Recorded below are the formation energy, refractive index, birefringence and longitudinal speed of sound of 6 crystals of space group I4_1/amd. Every value was calculated with r2SCAN using the unnamed plane-wave code.

```
crystal  formation energy (eV/atom)  long-wavelength refractive index  birefringence, extraordinary less ordinary index  longitudinal speed of sound (km/s)
TaBO4                        -2.930                               2.2                                              0.01                               8.124
HfO2                         -3.768                               2.0                                             -0.02                               5.601
ZrO2                         -3.699                               2.0                                             -0.04                               7.092
TiO2                         -3.332                               2.5                                             -0.09                               8.527
ThSiO4                       -3.630                               1.9                                              0.06                               6.226
ThGeO4                       -3.018                               1.9                                              0.08                               5.861
```

On the whole, the longitudinal speed of sound is higher where the refractive index is higher. The tendency fails for HfO2 relative to ThSiO4: the refractive index is higher for HfO2 (2.0, as against 1.9), whereas the longitudinal speed of sound is lower (5.601 km/s, as against 6.226 km/s). Each step down the group gives a lower value of longitudinal speed of sound: TiO2 8.527 km/s, ZrO2 7.092 km/s, HfO2 5.601 km/s. The longitudinal speed of sound ranges from 5.601 km/s for HfO2 to 8.527 km/s for TiO2.